Below you'll find electron affinity, band gap and ionisation energy of 8 films that contain nitrogen, as calculated with PBEsol in GPAW.

```
crystal	crystal structure	film	electron affinity (eV)	band gap (eV)	ionisation energy (eV)
InN(11-20)	wurtzite	7.1 Å	4.89	0.5	5.4
TaNO(001)	C2/m	19.2 Å	4.45	1.6	6.1
B2PN(11-20)	P3m1	10.1 Å	4.19	0.4	4.6
InAlN2(010)	Pmc2_1	5.8 Å	4.06	1.2	5.3
AlIn2P2N(11-20)	P3m1	3.8 Å	3.80	1.8	5.6
Ta3N5(001)	Cmcm	10.2 Å	3.61	1.2	4.8
BaCSNCl(010)	P2_1/m	4.6 Å	2.35	4.1	6.5
NbNO(010)	P2_1/c	5.0 Å	2.29	0.9	3.2
```

For NbNO(010) the ionisation energy is 3.2 eV, the lowest in the set, whereas BaCSNCl(010) reaches 6.5 eV, the highest. In general, a higher ionisation energy comes with a larger band gap in this table. An exception shows up with InN(11-20), whose ionisation energy of 5.4 eV is higher than that of Ta3N5(001) (4.8 eV). Its band gap, 0.5 eV, is nonetheless smaller than the 1.2 eV of Ta3N5(001).